The minimum direct gap and volume per atom of 9 crystals that contain selenium were obtained from PBEsol calculations run in VASP 6.6.1, and the results are tabulated here.

```
crystal     structure  minimum direct gap (eV)  volume per atom (Å³)
Ba3Se2S          Immm                     2.03                  34.0
LaScB2Se6         R-3                     1.73                  24.8
Na2Se           Pn-3m                     1.42                  40.3
Mg4TeSe2S        P3m1                     1.37                  26.8
Mg5HgSe2S4       P3m1                     1.21                  24.2
Zn6Te2SeS3       Pmm2                     1.08                  22.5
SiSe2          P6_222                     0.91                  31.4
Ta2Se5           Pmmn                     0.85                  31.0
Pb5Te2Se3        C2/m                     0.36                  30.3
```

The calculated minimum direct gap was largest for Ba3Se2S (2.03 eV) and smallest for Pb5Te2Se3 (0.36 eV). The minimum direct gap and the volume per atom appeared unrelated across the table. Of the crystals in the table, 3 contain tellurium. Their minimum direct gap averaged 0.94 eV, whereas the others averaged 1.36 eV.